### A table of surface energy, density of states near the Fermi level and mean nearest-neighbour distance for films with (001) faces

The table lists surface energy, density of states near the Fermi level and mean nearest-neighbour distance for 6 films with (001) faces. All values were obtained from PBE calculations in SIESTA.

```
crystal	crystal structure	film	surface energy (J/m²)	DOS within 0.2 eV of the Fermi level (states/eV per atom)	mean nearest-neighbour distance (Å)
CoCu2(001)	I4/mmm	5.5 Å	1.86	0.9	2.4939
Li2Ag5(001)	C2/m	8.6 Å	0.79	0.3	2.7699
Zr2TiN3(001)	I4/mmm	13.5 Å	1.18	0.4	2.1805
TaW2(001)	Fmmm	13.5 Å	3.37	0.6	2.7390
TiSi2(001)	Cmcm	7.1 Å	1.67	0.5	2.4814
IrO2(001)	rutile	9.5 Å	2.45	0.7	1.9412
```

We find the lowest surface energy for Li2Ag5(001), 0.79 J/m², and the highest for TaW2(001), 3.37 J/m². In general, surface energy and density of states near the Fermi level rise together in this set. For TaW2(001) and CoCu2(001), the trend is reversed: 3.37 J/m² against 1.86 J/m² in surface energy, but 0.6 states/eV per atom against 0.9 states/eV per atom in density of states near the Fermi level, so the density of states near the Fermi level of TaW2(001) is lower.